## Results for indium vacancies in crystals that contain nitrogen: defect formation energy and maximum shift of a host atom

For 11 indium vacancies in crystals that contain nitrogen, the defect formation energy and maximum shift of a host atom were calculated with UPET at the PET-OMat-S level. The results are given in the table.

\begin{tabular}{lrrrr}
\hline
crystal & crystal structure & defect & defect formation energy (eV) & max. shift of a host atom (Å) \\
\hline
Sc3InN4 & Fmmm & In vacancy, cell of 31 atoms & 4.3 & 0.10 \\
ScAlInN3 & P3m1 & In vacancy, cell of 23 atoms & 3.7 & 0.10 \\
Y2ScInN4 & R3m & In vacancy, cell of 31 atoms & 4.7 & 0.12 \\
YSc2InN4 & I-4m2 & In vacancy, cell of 31 atoms & 3.9 & 0.12 \\
Sc2AlIn2N5 & R3m & In vacancy (site 2 of 2), cell of 39 atoms & 3.7 & 0.12 \\
AlGa3In2N6 & P3m1 & In vacancy (site 1 of 2), cell of 35 atoms & 5.5 & 0.20 \\
ScInN2 & Pmc2\_1 & In vacancy, cell of 31 atoms & 6.3 & 0.22 \\
Al2In2P3N & P3m1 & In vacancy (next to 3 N and 1 P), cell of 31 atoms & 4.4 & 0.43 \\
Al4In2PN5 & P3m1 & In vacancy (4-fold site), cell of 35 atoms & 4.8 & 0.44 \\
Al3In3P2N4 & P3m1 & In vacancy (site 2 of 3), cell of 35 atoms & -0.5 & 0.61 \\
AlIn2PN2 & Cm & In vacancy (site 3 of 4), cell of 35 atoms & 3.7 & 1.22 \\
\hline
\end{tabular}

The 4 crystals that contain phosphorus have a mean maximum shift of a host atom of 0.68 Å, while the mean for the others is 0.14 Å. The maximum shift of a host atom and the defect formation energy appear to be unrelated within this set. All defects are neutral. Their energies are given for atoms exchanged with the pure elements.